**Effective electron mass and volume per atom computed for crystals with the half-Heusler structure**

Calculations with SCAN in GPAW were carried out for 11 crystals with the half-Heusler structure, and the resulting effective electron mass and volume per atom are tabulated below. Values of the mean atomic mass derive from the formula rather than from the calculations.

```
crystal	electron mass (mₑ)	mean atomic mass (u)	volume per atom (Å³)
NbInPt	0.198	134.27	19.66
ZrPtGe	1.095	119.64	19.07
NbGaPt	0.171	119.24	17.78
HfNiGe	0.618	103.27	16.10
CsNaSe	0.316	78.29	40.29
TiCoAs	2.539	60.57	14.22
TiNiGe	0.880	59.73	14.58
TiCoP	2.582	45.92	13.21
VFeP	0.468	45.92	12.43
TiNiSi	0.900	44.88	14.09
LiZnP	0.316	34.43	15.37
```

A volume per atom of 40.29 Å³ is calculated for CsNaSe, the largest value in the table. The smallest, 12.43 Å³, belongs to VFeP. A tendency is seen for the volume per atom to be larger in crystals whose mean atomic mass is higher. An exception is TiCoP: its mean atomic mass is higher than that of LiZnP (45.92 u against 34.43 u), yet its volume per atom is smaller (13.21 Å³ against 15.37 Å³).